## Films that contain nitrogen, calculated mean nearest-neighbour distance, minimum direct gap and electron affinity

The table below lists mean nearest-neighbour distance, minimum direct gap and electron affinity for 11 films that contain nitrogen, calculated with r2SCAN+D3(BJ)-ATM in the unnamed code.

| crystal | crystal structure | film | mean nearest-neighbour distance (Å) | minimum direct gap (eV) | electron affinity (eV) |
|---|---|---|---|---|---|
| Hf2CN4(10-11) | P-3m1 | 5.7 Å | 1.7036 | 3.26 | 2.63 |
| ZnAlNO(100) | Pca2_1 | 11.0 Å | 1.8261 | 2.25 | 3.49 |
| MgGeN2(100) | Pna2_1 | 11.0 Å | 1.8593 | 1.83 | 3.22 |
| ScInN2(11-20) | P3m1 | 7.1 Å | 2.0587 | 1.78 | 3.09 |
| ScAlN2(110) | P4/mmm | 19.3 Å | 2.1041 | 1.41 | 2.33 |
| Al2GaInN4(100) | I-4 | 4.6 Å | 1.8046 | 1.17 | 3.43 |
| TaNO(010) | P2_1/c | 7.6 Å | 1.9578 | 0.95 | 2.26 |
| Y2ScInN4(010) | C2/m | 8.4 Å | 2.2180 | 0.65 | 2.86 |
| ScN(001) | rock salt | 6.8 Å | 2.1926 | 0.53 | 3.08 |
| NbN(110) | I4_1md | 17.5 Å | 2.1776 | 0.39 | 2.46 |
| InN(10-10) | wurtzite | 15.3 Å | 2.1184 | 0.28 | 4.94 |

Minimum direct gap is largest for Hf2CN4(10-11) (3.26 eV) and smallest for InN(10-10) (0.28 eV). Mean nearest-neighbour distance and minimum direct gap tend to move in opposite directions: where mean nearest-neighbour distance is larger, minimum direct gap is usually smaller. Compare Y2ScInN4(010) and InN(10-10): Y2ScInN4(010) has the larger mean nearest-neighbour distance (2.2180 Å, 2.1184 Å), yet its minimum direct gap of 0.65 eV is larger than that of InN(10-10), 0.28 eV.